### Table of maximum atomic spin moment and minimum direct gap for crystals of three elements

For 7 crystals of three elements, the maximum atomic spin moment and minimum direct gap given here were calculated with LAK, using VASP. Structural relaxation had been done earlier, with r2SCAN. The mean atomic mass follows from the formula, so it is not a calculated result.

```
crystal   structure  max. spin moment of an atom (μB)  mean atomic mass (u)  minimum direct gap (eV)
Cr4Se3S3         R3                              2.98                  54.1                    0.600
MnNF         Pmn2_1                              2.62                  29.3                    0.693
CrGeO3          R-3                              2.77                  34.5                    1.231
TiMnO3          R3c                              4.45                  30.2                    1.802
BiFeO3          R3c                              4.02                  62.6                    2.273
MnGeO3          R-3                              4.51                  35.1                    2.402
MnSiN2       Pna2_1                              4.29                  27.8                    3.069
```

The minimum direct gap and the maximum atomic spin moment tend to rise together: a larger minimum direct gap usually comes with a larger maximum atomic spin moment. MnNF goes against this trend. Its minimum direct gap is larger than that of Cr4Se3S3, 0.693 eV against 0.600 eV. Yet its maximum atomic spin moment is smaller, 2.62 μB against 2.98 μB.